**The electron affinity and band gap of films that contain carbon**

The table below lists the electron affinity and band gap of 12 films that contain carbon, all calculated with HSE06 in VASP 6.6.1. The structures used here come from an earlier relaxation with PBEsol.

```
crystal               crystal structure                   film  electron affinity (eV)  band gap (eV)
CsRb3CuIrC4(11-20)                 P3m1                  5.5 Å                    0.91          0.500
K3Ca3C3S2O7F3(11-20)                  –  8 Å, S at the surface                    1.85          4.429
SiC(10-10)                       P6_3mc        8.0 Å, H-capped                    1.89          3.775
Sc3C2F(11-20)                     P-3m1                  8.3 Å                    2.44          1.112
Al2CS(11-20)                        R3m                  3.4 Å                    2.65          2.642
TiC(110)                    zinc blende                  6.7 Å                    3.14          0.977
ZrSiC2(11-20)                       R3m                  4.9 Å                    3.39          0.456
Al4C3(11-20)                       R-3m                  8.3 Å                    3.54          1.683
Ga2CS(11-20)                        R3m                 10.5 Å                    3.63          1.868
VGaC2(11-20)                     P6_3mc                  8.3 Å                    3.80          1.074
MgSnCS(11-20)                       R3m                  3.8 Å                    4.05          1.631
SiSnC2(11-20)                       R3m                 10.0 Å                    4.37          1.124
```

Of all the crystals in the table, SiSnC2(11-20) has the largest electron affinity at 4.37 eV, while CsRb3CuIrC4(11-20) has the smallest electron affinity at 0.91 eV. Sorting by band gap leaves the electron affinity scattered without a clear pattern. Compare Sc3C2F(11-20) with SiSnC2(11-20): the band gap is almost equal, 1.112 eV against 1.124 eV, while the electron affinity is 2.44 eV against 4.37 eV.